## Table: ionisation energy, electron affinity and surface energy for films with (100) faces

The table below lists the ionisation energy, electron affinity and surface energy of 9 films with (100) faces, which I calculated with PBE in VASP 6.6.1.

```
crystal,crystal structure,film,ionisation energy (eV),electron affinity (eV),surface energy (J/m²)
AlNO4(100),I-4,4.6 Å,7.7,4.7,-0.82
Sc5AlN6(100),C2/m,20.1 Å,3.3,3.3,1.05
CdPbTe2(100),Pmn2_1,9.1 Å,5.1,4.2,0.15
Cd2SeS(100),Pmn2_1,4.3 Å,5.9,3.9,0.24
BaCdSbF(100),P4/nmm,4.6 Å,3.7,3.0,0.43
Ga2InAs3(100),I-4m2,10.4 Å,4.8,4.2,0.51
Ga3In2P5(100),Imm2,8.0 Å,5.3,3.9,0.63
Na3PSe4(100),P-42_1c,11.1 Å,5.4,3.9,0.21
Pb5SeS4(100),C2/m,18.5 Å,4.6,3.9,0.35
```

- On the whole, crystals with a higher surface energy have a lower ionisation energy, though the rule is not strict.
- Not every pair fits. For Ga3In2P5(100) and Pb5SeS4(100) the surface energy is 0.63 J/m² and 0.35 J/m², the ionisation energy 5.3 eV and 4.6 eV, so Ga3In2P5(100) has the higher ionisation energy in spite of its higher surface energy.
- Here is another case that does not fit. Compared with CdPbTe2(100), Cd2SeS(100) has the higher surface energy, 0.24 J/m² against 0.15 J/m², and still its ionisation energy is higher: 5.9 eV as opposed to 5.1 eV.